## Crystals of two elements, with net spin moments per atom

This table holds calculated net spin moments per atom for 12 crystals of two elements. The method is HSE06, and the program is VASP 6.6.1. Before these calculations, the structures had been relaxed with r2SCAN. Mean atomic mass is given for reference. It is determined by the formula, not computed.

```
crystal           net moment per atom (μB)  mean atomic mass (u)
CoSi (CsCl type)                      0.47                 43.51
VO2 (rutile)                          0.33                 27.65
VO2 (I4_1/amd)                        0.33                 27.65
MnO (rock salt)                       2.49                 35.47
MnS2 (Pa-3)                           0.33                 39.69
MnO2 (Fd-3m)                          1.00                 28.98
TiBr2 (fluorite)                      0.67                 69.22
RuMo (CsCl type)                      0.73                 98.51
VSe (Cmcm)                            0.00                 64.96
NiO (rock salt)                       1.00                 37.35
MnS (rock salt)                       2.50                 43.50
VO2 (P2_1/c)                          0.33                 27.65
```

The net spin moment per atom ranges from 0.00 μB for VSe up to 2.50 μB for MnS. In this table the mean atomic mass and the net spin moment per atom show no clear relation. Of the crystals here, 4 contain manganese. The net spin moment per atom averages 1.58 μB among them and 0.48 μB among the rest. CoSi and MnS have nearly the same mean atomic mass, 43.51 u and 43.50 u, but clearly different net spin moments per atom: 0.47 μB against 2.50 μB.